The table lists the band gap and volume per atom of 10 crystals that contain strontium, calculated with HSE06 in VASP 6.6.1.

| crystal | band gap (eV) | volume per atom (Å³) |
|---|---|---|
| Sr3SiO (Imma) | 0.616 | 25.6 |
| SrSiAs2 (I-42d) | 1.450 | 25.4 |
| SrSnS3 (cubic perovskite) | 0.000 | 24.7 |
| BaSr3O4 (Pm-3m) | 3.921 | 18.3 |
| Sr2Cu2SeOF2 (P4mm) | 1.685 | 16.2 |
| BaSrBi2O6 (Cm) | 1.077 | 16.0 |
| SrWO4 (I4_1/a) | 6.086 | 14.9 |
| SrZrO3 (I4/mcm) | 5.236 | 13.9 |
| SrCrO2 (P4/mmm) | 2.026 | 13.7 |
| Sr2TaAlO6 (Fm-3m) | 5.212 | 11.8 |

In most of the table, where the volume per atom is larger, the band gap is smaller. BaSr3O4 and BaSrBi2O6 run against this tendency. Although the volume per atom of BaSr3O4 is larger, 18.3 Å³ as against 16.0 Å³, its band gap (3.921 eV) is larger than that of BaSrBi2O6 (1.077 eV).

Such calculations leave open whether all these crystals can be made. Several of them exist only on paper.